**Crystals of space group P4/mnc: band gap, effective electron mass and volume per atom**

Given: the band gap, effective electron mass and volume per atom of 6 crystals of space group P4/mnc, as calculated with PBE in VASP 6.6.1. PBE usually overestimates volumes slightly. The densities are then slightly too low.

```
crystal   band gap (eV)  electron mass (mₑ)  volume per atom (Å³)
K2SnI6              0.7               0.348                  44.0
K2PbBr6             0.7               0.427                  36.3
Rb2SnCl6            2.6               0.592                  31.5
K2SnCl6             2.7               0.703                  30.2
Ag2SnCl6            1.3               0.447                  29.8
Na2SnCl6            2.7               0.741                  29.2
```

Where the volume per atom is larger, the effective electron mass tends to be smaller. The tendency does not hold for Rb2SnCl6 against Ag2SnCl6. With a volume per atom of 31.5 Å³ against 29.8 Å³, Rb2SnCl6 still has an effective electron mass of 0.592 mₑ, which is larger than the 0.447 mₑ of Ag2SnCl6.